# Point defects in crystals that contain germanium and their calculated maximum gap near the Fermi level, defect formation energy and outward shift of the neighbours

What you see in the table are the maximum gap near the Fermi level, defect formation energy and outward shift of the neighbours of 15 point defects in crystals that contain germanium, calculated with rVV10 using the unnamed code.

<table>
<tr><th>crystal</th><th>crystal structure</th><th>defect</th><th>max. gap near the Fermi level (eV)</th><th>defect formation energy (eV)</th><th>mean outward shift of neighbours (Å)</th></tr>
<tr><td>GeSnO4</td><td>P-3m1</td><td>Sn vacancy, cell of 23 atoms</td><td>0.41</td><td>9.4</td><td>−0.008</td></tr>
<tr><td>GeS2</td><td>Ibam</td><td>S-on-Ge antisite, −2.4% biaxial strain in the (001) plane, cell of 36 atoms</td><td>1.11</td><td>3.4</td><td>0.069</td></tr>
<tr><td>Ge3SnSe3S</td><td>Pm</td><td>Se vacancy (site 3 of 3), cell of 31 atoms</td><td>0.40</td><td>2.2</td><td>−0.420</td></tr>
<tr><td>Ge8Te3Se3S2</td><td>Pm</td><td>Se vacancy (site 2 of 3), cell of 31 atoms</td><td>0.31</td><td>2.2</td><td>−0.388</td></tr>
<tr><td>Ge4TeSeS2</td><td>Pm</td><td>Ge-on-Se antisite, cell of 32 atoms</td><td>0.32</td><td>2.1</td><td>0.054</td></tr>
<tr><td>Ge2Sn2Se3S</td><td>Pm</td><td>Se vacancy (site 4 of 6), cell of 31 atoms</td><td>0.50</td><td>2.1</td><td>−0.381</td></tr>
<tr><td>GeBi2Sb2Te7</td><td>P3m1</td><td>Sb vacancy (site 2 of 2), cell of 35 atoms</td><td>0.39</td><td>1.8</td><td>−0.025</td></tr>
<tr><td>Ge4Te2SeS</td><td>Pm</td><td>Te vacancy (site 1 of 2), cell of 31 atoms</td><td>0.41</td><td>1.8</td><td>−0.563</td></tr>
<tr><td>Ge4Se3S</td><td>Pm</td><td>Se-on-Ge antisite (site 3 of 4), cell of 32 atoms</td><td>0.59</td><td>1.7</td><td>0.302</td></tr>
<tr><td>GeSb2Te2Se2</td><td>–</td><td>Se vacancy (next to 3 Sb), sheet, cell of 27 atoms</td><td>0.25</td><td>1.6</td><td>−0.074</td></tr>
<tr><td>Ge4TeSe2S</td><td>Pm</td><td>Ge-on-Te antisite, cell of 32 atoms</td><td>0.26</td><td>1.5</td><td>−0.096</td></tr>
<tr><td>Ge2As2Te5</td><td>P-3m1</td><td>Te-on-As antisite, cell of 36 atoms</td><td>0.30</td><td>0.7</td><td>0.117</td></tr>
<tr><td>GeSnSb4Te8</td><td>R-3m</td><td>Sb-on-Te antisite (site 1 of 4), cell of 42 atoms</td><td>0.21</td><td>0.5</td><td>−0.127</td></tr>
<tr><td>GeSb2S4</td><td>R3m</td><td>Ge-on-Sb antisite (site 1 of 2), cell of 28 atoms</td><td>0.24</td><td>−0.1</td><td>−0.010</td></tr>
<tr><td>Ge3SnTeSe3</td><td>Pm</td><td>Sn-on-Ge antisite (site 2 of 3), cell of 32 atoms</td><td>0.30</td><td>−0.3</td><td>0.060</td></tr>
</table>

Roughly speaking, the crystals that have the larger maximum gap near the Fermi level are also the ones with the higher defect formation energy, though there are exceptions. Not every pair fits. For the Se-on-Ge antisite in Ge4Se3S the maximum gap near the Fermi level is 0.59 eV and for the Se vacancy in Ge8Te3Se3S2 it is 0.31 eV, so the Se-on-Ge antisite in Ge4Se3S is ahead there. Its defect formation energy, however, is lower: 1.7 eV for the Se-on-Ge antisite in Ge4Se3S, 2.2 eV for the Se vacancy in Ge8Te3Se3S2. A quick split helps here: the 9 crystals that contain tellurium come to 0.31 eV in mean maximum gap near the Fermi level, the others to 0.54 eV. Of all the crystals here, the S-on-Ge antisite in GeS2 has the largest maximum gap near the Fermi level, at 1.11 eV, and the Sb-on-Te antisite in GeSnSb4Te8 has the smallest, at 0.21 eV. All defects here are neutral. Their energies assume that atoms are exchanged with the pure elements.